For 8 carbon-doped crystals that contain nitrogen, the change in volume per atom and distance to the site's neighbours were calculated in MACE at the MACE-MPA-0 level and are listed below.

```
crystal   crystal structure                     defect  change in volume (%)  mean distance to neighbours (Å)
Hf3Si3N8                 R3  C-doped, cell of 28 atoms                   1.0                           1.8643
Al2PN                  R-3m  C-doped, cell of 28 atoms                   0.2                           2.1119
HfN             zinc blende  C-doped, cell of 32 atoms                   0.9                           2.1440
TaNbN2                  P-6  C-doped, cell of 36 atoms                   0.3                           2.1474
Sc2AlN3              P4/mmm  C-doped, cell of 48 atoms                   0.7                           2.2163
NbN                 WC type  C-doped, cell of 36 atoms                   0.3                           2.2402
Sc2GaN3                Immm  C-doped, cell of 30 atoms                   1.3                           2.2444
InN               rock salt  C-doped, cell of 32 atoms                   0.2                           2.3381
```

Distance to the site's neighbours ranges from 1.8643 Å for C-doped Hf3Si3N8 up to 2.3381 Å for C-doped InN. Sorting by change in volume per atom does not bring the distances to the site's neighbours into any recognisable pattern.